This entry collects maximum zone-centre phonon frequency without LO shift, volume per atom and minimum optical phonon frequency for 11 crystals that contain boron. None of the values is measured: I calculated all of them in CP2K with LDA.

```
crystal     structure  max. phonon at Γ, no LO shift (cm⁻¹)  volume per atom (Å³)  min. optical phonon at Γ (cm⁻¹)
B2TeC            P3m1                                   930                12.168                              126
BSb          P6_3/mmc                                   732                22.425                              -84
ScBP2            P3m1                                   735                15.338                             -114
B2AsN           P-4m2                                   860                 9.190                              323
Al2GaB2As5       Imm2                                   618                18.368                               68
GaBP2            P3m1                                   722                15.298                              118
BAsC2            Pmm2                                   984                 8.902                              359
YB2            P6/mmm                                   630                11.540                              359
GaBAs2            R3m                                   651                17.583                               84
BP               Fmm2                                   990                15.891                              266
AlB3As4         P-43m                                   649                15.440                              144
```

On the whole, the minimum optical phonon frequency is lower where the volume per atom is larger. The minimum optical phonon frequency of GaBAs2 is higher than that of ScBP2 (84 cm⁻¹ against -114 cm⁻¹), even though GaBAs2 has the larger volume per atom (17.583 Å³ against 15.338 Å³).

In the table of phonon frequencies, a negative value stands for an imaginary frequency. Where one appears, I take it to mean that the structure is not stable in this form.